### Computed elastic constant C44, formation energy, elastic constant C33 and Poisson's ratio for a set of crystals of three elements

This step of the workflow collects the elastic constant C44, formation energy, elastic constant C33 and Poisson's ratio of 8 crystals of three elements, each calculated with PET-OMAD-S using UPET 0.3.1.

```
crystal           C44 (GPa)  formation energy (eV/atom)  C33 (GPa)  Poisson's ratio
NaCdP (P6_3mc)            8                      -0.245       47.1             0.25
CdBi2S4 (I-42d)          18                      -0.410       64.4             0.32
Cd4TeS3 (R-3m)           36                      -0.449      108.3             0.32
ZnSiP2 (I-42d)           69                      -0.320      134.6             0.25
Mg2AsH (P4/mmm)          21                      -0.421      146.9             0.25
CaPd2P2 (I4/mmm)         59                      -0.924      213.6             0.31
Sc2GaC2 (I4/mmm)         76                      -0.439      343.9             0.20
Hf3Si3N8 (P-6)           50                      -1.269      350.5             0.35
```

Across most of the table, the crystals with a higher formation energy are the ones with a lower elastic constant C33. Cd4TeS3 and Mg2AsH are one counterexample. The formation energy of Mg2AsH (-0.421 eV/atom) is higher than that of Cd4TeS3 (-0.449 eV/atom), but the elastic constant C33 of Mg2AsH (146.9 GPa) is higher than that of Cd4TeS3 (108.3 GPa). At -0.245 eV/atom, the formation energy of NaCdP is the highest in this set, while Hf3Si3N8 has the lowest formation energy, -1.269 eV/atom. Taken together, the 3 crystals in the table that contain cadmium have a mean formation energy of -0.368 eV/atom. For the other crystals, the mean is -0.675 eV/atom.